The following data cover 12 point defects in crystals that contain bismuth. For each, the table gives the change in volume per atom and distance to the site's neighbours, calculated with SevenNet-l3i5 in SevenNet 0.13.0.

| crystal | crystal structure | defect | change in volume (%) | mean distance to neighbours (Å) |
|---|---|---|---|---|
| NaBiTe2 | R3m | 25% Mg | -5.6 | 2.85 |
| PdBi2 | C2/m | 12.5% Sn | -1.6 | 2.85 |
| Bi | R-3m | Al-doped, cell of 32 atoms | -1.5 | 3.13 |
| NiBi | NiAs type | 12.5% Sb | -1.5 | 2.64 |
| TaBiSN2 | P-6m2 | Si-doped, cell of 30 atoms | -1.4 | 1.74 |
| YBi2ClO4 | P4/mmm | Ti-doped, cell of 32 atoms | -1.1 | 1.93 |
| TlBi2 | P6/mmm | Cd-doped, cell of 36 atoms | -0.1 | 3.68 |
| ScAlBi2O6 | R-3 | Pb-doped, cell of 40 atoms | -0.1 | 2.65 |
| NaBi | P4/mmm | 6.25% Ge | 0.1 | 3.39 |
| Al2Ni12BiSb | Fmm2 | Ga-doped, cell of 32 atoms | 0.1 | 2.58 |
| CuBi2 | I4/mcm | Ag-doped, cell of 24 atoms | 1.5 | 3.10 |
| La2BiO2 | I4/mmm | S-doped, cell of 25 atoms | 3.3 | 2.66 |

Among these crystals the distance to the site's neighbours is largest for Cd-doped TlBi2 and smallest for Si-doped TaBiSN2, with values of 3.68 Å and 1.74 Å. Sorting the table by the change in volume per atom leaves the distance to the site's neighbours without any clear pattern.